**A table of c-axis product of resistivity and mean free path, volume per atom and basal-plane Drude plasma energy for crystals that contain tellurium**

To get a feel for how such data can be read, we start from a table of 9 crystals that contain tellurium. Their c-axis product of resistivity and mean free path, volume per atom and basal-plane Drude plasma energy were calculated with PBE+D3(BJ) in GPAW.

| crystal | c-axis product of resistivity and mean free path (×10⁻¹⁶ Ω m²) | volume per atom (Å³) | basal-plane Drude plasma energy (eV) |
|---|---|---|---|
| PdTeSe (P3m1) | 15.8 | 21.320 | 5.700 |
| NiTe2 (CdI2 type) | 12.4 | 21.576 | 5.517 |
| PtTeSe (P3m1) | 22.2 | 21.670 | 4.257 |
| IrTe2 (CdI2 type) | 17.7 | 23.483 | 5.727 |
| NbTe2 (R3m) | 152.9 | 25.033 | 3.243 |
| TaTe2 (R3m) | 84.9 | 25.382 | 3.241 |
| TaTe2 (R-3m) | 35.6 | 25.642 | 4.833 |
| ZrTe2 (CdI2 type) | 61.6 | 28.116 | 3.604 |
| HfTe2 (CdI2 type) | 78.2 | 28.425 | 3.310 |

As a rule of thumb for this table, a higher basal-plane Drude plasma energy mostly comes with a smaller c-axis product of resistivity and mean free path, even if not every pair of crystals follows it. An exception can be found in IrTe2 and NiTe2. With 5.727 eV, IrTe2 has a higher basal-plane Drude plasma energy than NiTe2 with 5.517 eV, yet its c-axis product of resistivity and mean free path (17.7 ×10⁻¹⁶ Ω m²) is larger than the c-axis product of resistivity and mean free path of NiTe2 (12.4 ×10⁻¹⁶ Ω m²).

Of all the crystals listed, IrTe2 has the highest basal-plane Drude plasma energy (5.727 eV) and TaTe2 (R3m) the lowest (3.241 eV). The basal-plane Drude plasma energy of NbTe2 (3.243 eV) is almost equal to that of TaTe2 (R3m) (3.241 eV), and yet their values of c-axis product of resistivity and mean free path are clearly apart: 152.9 ×10⁻¹⁶ Ω m² for NbTe2 and 84.9 ×10⁻¹⁶ Ω m² for TaTe2 (R3m).